### Point defects in crystals that contain silicon, distance to the site's neighbours, substitution energy, maximum gap near the Fermi level and change in volume per atom from calculation

The table lists the distance to the site's neighbours, substitution energy, maximum gap near the Fermi level and change in volume per atom of 9 point defects in crystals that contain silicon, calculated with r2SCAN in VASP 6.6.1.

```
crystal,crystal structure,defect,mean distance to neighbours (Å),substitution energy (eV),max. gap near the Fermi level (eV),change in volume (%)
SnSiO4,Cmmm,"Ga-doped, cell of 24 atoms",1.98,0.8,3.4,-2.04
Si3Sn,P-4m2,"Al-doped, cell of 32 atoms",2.44,0.1,0.4,-1.11
GeSiC2,P-4m2,"Ga-doped, cell of 32 atoms",2.01,1.1,1.7,0.33
TiSiC2,P3m1,"In-doped, cell of 36 atoms",2.20,3.6,1.2,1.32
SiGe2,I-4m2,"Sb-doped, cell of 30 atoms",2.63,1.1,0.7,1.87
Mg8SiGe3,Pm-3m,"Bi-doped, cell of 24 atoms",2.94,0.8,0.2,3.05
HfSiC2,P3m1,"P-doped, cell of 32 atoms",2.16,2.0,0.5,3.27
Si3Ge3N8,Imm2,"Bi-doped, cell of 28 atoms",2.11,5.1,0.9,5.74
Si3Bi2O9,P6_3/m,"Se-doped, cell of 28 atoms",2.24,5.1,3.4,8.72
```

Crystals with a larger change in volume per atom tend to have a higher substitution energy. Compared with Ga-doped GeSiC2, Bi-doped Mg8SiGe3 has a larger change in volume per atom (3.05 % against 0.33 %), while its substitution energy is lower (0.8 eV against 1.1 eV). Defects are treated in the neutral charge state. Formation energies are given relative to the pure elements as reservoirs.